## Gap between filled and empty levels and maximum atomic spin moment of point defects in crystals that contain zirconium, calculated values

For this sheet I ran r2SCAN calculations in the unnamed plane-wave code on 15 point defects in crystals that contain zirconium. The table gives the resulting gap between filled and empty levels and maximum atomic spin moment. All structures were first relaxed with PBE, and I used them as they were.

| crystal | crystal structure | defect | gap between filled and empty levels (eV) | max. spin moment of an atom (μB) |
|---|---|---|---|---|
| Zr4Pd3PtSi4 | Pm | V-doped, cell of 24 atoms | 0.00 | 1.6 |
| ZrRuO4 | Cmmm | Nb-doped, cell of 24 atoms | 0.00 | 1.2 |
| ZrHf3O8 | Amm2 | Hf vacancy (site 2 of 2), cell of 23 atoms | 0.77 | 0.7 |
| ZrHfTi2O8 | I-4 | Ti vacancy (site 2 of 2), cell of 23 atoms | 0.78 | 0.7 |
| ZrHfSiGeO8 | I-4 | Nb-doped, cell of 48 atoms | 1.62 | 0.6 |
| Zr4HfO10 | I4/m | Nb-doped, cell of 60 atoms | 0.41 | 0.6 |
| ZrTiPb2O6 | P4mm | N-doped, cell of 40 atoms | 0.00 | 0.5 |
| ZrZnF6 | Fm-3m | Zr vacancy, cell of 31 atoms | 0.00 | 0.4 |
| ZrTiN2O | Cc | N vacancy (site 1 of 2), cell of 29 atoms | 0.06 | 0.3 |
| ZrHfSi2O8 | I-4 | P-doped, cell of 24 atoms | 1.08 | 0.3 |
| ZrO2 | P2_1/c | 25% Ta | 0.00 | 0.2 |
| ZrTi3O8 | C222 | O vacancy (site 3 of 3), cell of 35 atoms | 0.00 | 0.2 |
| Zr2HfTiO8 | Pm | Bi-doped, cell of 48 atoms | 0.03 | 0.2 |
| ZrHfGe2O8 | I-4 | Bi-doped, cell of 24 atoms | 0.18 | 0.2 |
| Zr3HfO8 | Pmm2 | 12.5% F | 0.00 | 0.1 |

Of the crystals in the table, 3 contain silicon. Their mean gap between filled and empty levels is 0.90 eV, against 0.19 eV for the remaining ones. No clear tendency links the maximum atomic spin moment to the gap between filled and empty levels among these crystals.